### Crystals of three elements, computed longitudinal speed of sound, volume per atom and transverse speed of sound

Below are longitudinal speed of sound, volume per atom and transverse speed of sound of 17 crystals of three elements. The values come from PET-OMAD-S calculations run in UPET 0.3.1. Mean atomic mass follows directly from composition and needs no calculation.

| crystal | structure | mean atomic mass (u) | longitudinal speed of sound (km/s) | volume per atom (Å³) | transverse speed of sound (km/s) |
|---|---|---|---|---|---|
| Sc4AlN5 | I4/m | 28 | 9.85 | 10.626 | 6.04 |
| Al3AsP2 | Imm2 | 36 | 6.79 | 21.222 | 3.75 |
| TiAl6Mo | C2/m | 38 | 7.37 | 15.095 | 4.36 |
| Nb2MoB6 | R-3m | 39 | 8.27 | 8.939 | 4.94 |
| CaMoS4 | I4_1/a | 44 | 4.39 | 22.862 | 2.15 |
| Zr6CN5 | C2/m | 52 | 7.58 | 11.943 | 4.36 |
| AlIn3N4 | P3m1 | 53 | 5.91 | 14.233 | 3.00 |
| Zr3HfC4 | Pm-3m | 63 | 7.11 | 12.606 | 4.17 |
| Sc3PbC | Pm-3m | 71 | 5.61 | 18.289 | 3.50 |
| LiHfGa | P-6m2 | 85 | 4.17 | 16.442 | 2.42 |
| Al2CdTe4 | I-4 | 97 | 3.22 | 31.636 | 1.88 |
| MgCdTe2 | R3m | 98 | 3.31 | 33.784 | 1.52 |
| CsBiS2 | R-3m | 102 | 3.48 | 29.569 | 2.00 |
| Ta2Nb3As5 | R-3m | 102 | 4.77 | 17.927 | 2.21 |
| Ga3In2Sb5 | R3m | 105 | 3.64 | 30.934 | 2.00 |
| TiTaMo2 | Pmmm | 105 | 4.78 | 15.843 | 2.02 |
| La3ZnAg2 | P-3m1 | 116 | 2.90 | 26.208 | 0.98 |

Longitudinal speed of sound and transverse speed of sound tend to rise together: where longitudinal speed of sound is higher, transverse speed of sound is usually higher. The tendency does not hold for TiTaMo2 and LiHfGa. Despite a higher longitudinal speed of sound (4.78 km/s against 4.17 km/s), TiTaMo2 has a lower transverse speed of sound, 2.02 km/s against 2.42 km/s. The 3 crystals that contain nitrogen have a mean longitudinal speed of sound of 7.78 km/s. The others average 4.99 km/s.